### Young's modulus and volume per atom for a set of crystals of space group Cm

This section reports the Young's modulus and volume per atom of 13 crystals of space group Cm. The values were computed at the PET-MAD-S 1.6 level using UPET 0.3.1.

```
crystal         Young's modulus (GPa)  volume per atom (Å³)
VGaSb4Se10                      27.46                  28.9
Cd3HgPb2Te4Se2                  31.75                  33.6
Ge4Sn4Te7Se                     40.48                  30.4
Au4Pb2SbP3                      52.65                  23.5
Zn3HgTe3Se                      54.92                  28.7
Al8GaInSb10                     66.06                  30.0
Al7Ga2As6P3                    105.06                  22.1
AlGa4InAs2P4                   106.79                  21.9
Al2AsP                         109.25                  21.7
AlGa5SbP5                      109.69                  21.6
YAlIn2N4                       137.27                  14.7
AlGa4P4N                       143.23                  18.1
AlGa5N6                        283.72                  11.2
```

The Young's modulus ranges from 27.46 GPa for VGaSb4Se10 to 283.72 GPa for AlGa5N6. The volume per atom and the Young's modulus tend to move in opposite directions. The tendency does not hold for Ge4Sn4Te7Se and VGaSb4Se10: Ge4Sn4Te7Se has the larger volume per atom, 30.4 Å³ against 28.9 Å³, but a higher Young's modulus, 40.48 GPa against 27.46 GPa. A mean Young's modulus of 188.07 GPa is found for the 3 crystals that contain nitrogen. The rest of the table gives a mean of 70.41 GPa.